Let us work through a set of 6 crystals of space group P2_1 that contain nitrogen. Their band gap, lattice parameter c and lattice parameter b were calculated with the unnamed code at the PBE level and are listed below. The mean atomic mass listed here follows from the formula and does not depend on the calculations.

| crystal | band gap (eV) | c (Å) | mean atomic mass (u) | b (Å) |
|---|---|---|---|---|
| SiGeN2O | 3.611 | 5.4285 | 28.9 | 5.029 |
| MgZnSi2N4 | 3.506 | 6.3969 | 25.2 | 5.059 |
| TiSiN2O | 2.415 | 5.6878 | 24.0 | 5.069 |
| ZrSiN2O | 3.144 | 6.0064 | 32.7 | 5.115 |
| HfSiN2O | 3.602 | 5.9680 | 50.1 | 5.129 |
| Zn2SiGeN4 | 2.233 | 5.4587 | 35.9 | 6.353 |

Comparing lattice parameter c with mean atomic mass, we find no clear relation between the two in this table. The lattice parameter c alone does not settle the mean atomic mass. For ZrSiN2O and HfSiN2O, the lattice parameter c is 6.0064 Å and 5.9680 Å, nearly equal, but the mean atomic mass is 32.7 u and 50.1 u. Some of the crystals in this list exist only on paper. Calculations of this kind do not settle whether all of them can be made.